# Computed change in volume per atom and distance to the site's neighbours for a set of point defects in crystals that contain arsenic

Using VASP 6.6.1 at the PBEsol level, we calculated the change in volume per atom and distance to the site's neighbours of 13 point defects in crystals that contain arsenic. The results are tabulated below.

| crystal | crystal structure | defect | change in volume (%) | mean distance to neighbours (Å) |
|---|---|---|---|---|
| Ga2InAs3 | Pmm2 | 16.7% C | -10.07 | 2.0709 |
| In3AsPN | P3m1 | C-doped, cell of 24 atoms | -4.03 | 2.1736 |
| Al3Ga3AsP5 | P3m1 | 20% Si | 1.39 | 2.4664 |
| GaInAsP | Cm | Si-doped, cell of 24 atoms | -0.65 | 2.4899 |
| Ga2AsP | R3m | In-doped, cell of 32 atoms | 1.54 | 2.5537 |
| In2AsP | P-4m2 | 25% Cd | -0.97 | 2.5795 |
| Al3Ga3Sb4As2 | Cm | 25% Sn | -0.11 | 2.6237 |
| Al2In2AsN3 | Pm | Te-doped, cell of 32 atoms | 2.32 | 2.6357 |
| In3Sb2As | Imm2 | 25% S, −0.75% biaxial strain in the (100) plane | -1.71 | 2.6637 |
| Al2SbAs | P-4m2 | Cd-doped, cell of 32 atoms | 0.81 | 2.6804 |
| Al4SbAs3 | P-43m | Te-doped, cell of 32 atoms | 1.31 | 2.7178 |
| SrCd2As2 | P-3m1 | Sc-doped, +1.2% biaxial strain in the (0001) plane, cell of 30 atoms | -2.30 | 2.9424 |
| Mg6SnAs | Amm2 | 4.17% Ag | -1.08 | 3.0951 |

No clear trend links the distance to the site's neighbours to the change in volume per atom across this set. For the 5 entries that contain aluminium, the mean change in volume per atom comes to 1.14 %. For all other entries it is -2.41 %. The largest change in volume per atom in the table belongs to Te-doped Al2In2AsN3, at 2.32 %, and the smallest to Ga2InAs3 with 16.7% C, at -10.07 %.